Calculated values of density of states near the Fermi level, volume per atom and Fermi velocity for crystals of two elements

Calculations with LDA, performed in GPAW, yield the density of states near the Fermi level, volume per atom and Fermi velocity of the 7 crystals of two elements listed below. Measured volumes are usually a little larger than those from LDA, and measured densities accordingly a little lower.

```
crystal             DOS within 0.2 eV of the Fermi level (states/eV per atom)  volume per atom (Å³)  mean Fermi velocity (×10⁵ m/s)
TaW3 (Cmmm)                                                              0.38                15.730                           7.738
AlSb (I4_1/amd)                                                          0.51                21.945                          10.573
W2N (R-3m)                                                               0.54                11.656                           4.162
GaGe (zinc blende)                                                       0.56                22.680                           7.793
MoC (zinc blende)                                                        0.58                12.220                           3.997
AlRh (NiAs type)                                                         0.65                13.566                           5.156
VS (NiAs type)                                                           0.68                12.536                           3.747
```

The largest volume per atom in the table belongs to GaGe, with 22.680 Å³, and the smallest to W2N, with 11.656 Å³. A larger volume per atom goes, as a rule, with a higher Fermi velocity. Of VS and W2N, it is VS that has the larger volume per atom (12.536 Å³, against 11.656 Å³ for W2N). Its Fermi velocity, however, is lower: 3.747 ×10⁵ m/s against 4.162 ×10⁵ m/s.